The table below lists the density and volume per atom of 17 crystals of two elements, calculated with vdW-DF3-opt2 in Quantum ESPRESSO. The column with the mean atomic mass was not calculated in the simulations but taken from the formula of each crystal.

```
crystal               mean atomic mass (u)  density (g/cm³)  volume per atom (Å³)
AlPt3 (Cu3Au type)                  153.06             17.1                14.841
IrO2 (rutile)                        74.74             11.5                10.755
HfO2 (Pca2_1)                        70.16             10.5                11.122
BiO2 (C2/c)                          80.33              9.3                14.331
AuSn4 (Ccce)                        134.36              8.7                25.671
CoGe2 (I4/mmm)                       68.06              8.2                13.819
RuO2 (rutile)                        44.36              7.0                10.482
NbO2 (Pbca)                          41.63              6.4                10.788
GaN (wurtzite)                       41.87              6.0                11.531
AlNi (CsCl type)                     42.84              6.0                11.863
Y4O (Pm-3m)                          74.32              5.2                23.555
SnS2 (P4_2/nmc)                      60.94              4.0                25.543
SiO2 (CdI2 type)                     20.03              3.5                 9.535
Cu2O (Fd-3m)                         47.70              3.2                24.778
Nb2S5 (C2/m)                         49.44              2.8                28.998
SiS2 (CdI2 type)                     30.74              2.8                18.143
Mg2Si (antifluorite)                 25.56              2.0                21.205
```

With 17.1 g/cm³, the density of AlPt3 is the highest in this table. The density of Mg2Si, 2.0 g/cm³, is the lowest. In most cases, the crystals whose density is higher are also those whose mean atomic mass is higher. NbO2 and Nb2S5 go against this tendency. The density is 6.4 g/cm³ for NbO2 and 2.8 g/cm³ for Nb2S5, so it is higher for NbO2, but the mean atomic mass of NbO2 is lower: 41.63 u compared with 49.44 u. Because density equals the mean atomic mass divided by the volume per atom, Nb2S5 can be less dense than NbO2 despite its heavier atoms. Its volume per atom is 28.998 Å³, against 10.788 Å³ for NbO2. Comparing RuO2 with Y4O gives another case of this kind. Of the two, RuO2 has the higher density (7.0 g/cm³, compared with 5.2 g/cm³), yet its mean atomic mass (44.36 u) is lower than that of Y4O (74.32 u). Although the atoms of Y4O are heavier than those of RuO2, they occupy more space (23.555 Å³ per atom against 10.482 Å³). Since density is mean atomic mass over volume per atom, this explains why Y4O has the lower density. On average, the density is 2.8 g/cm³ for the 3 crystals that contain silicon. For the remaining crystals it is 7.6 g/cm³.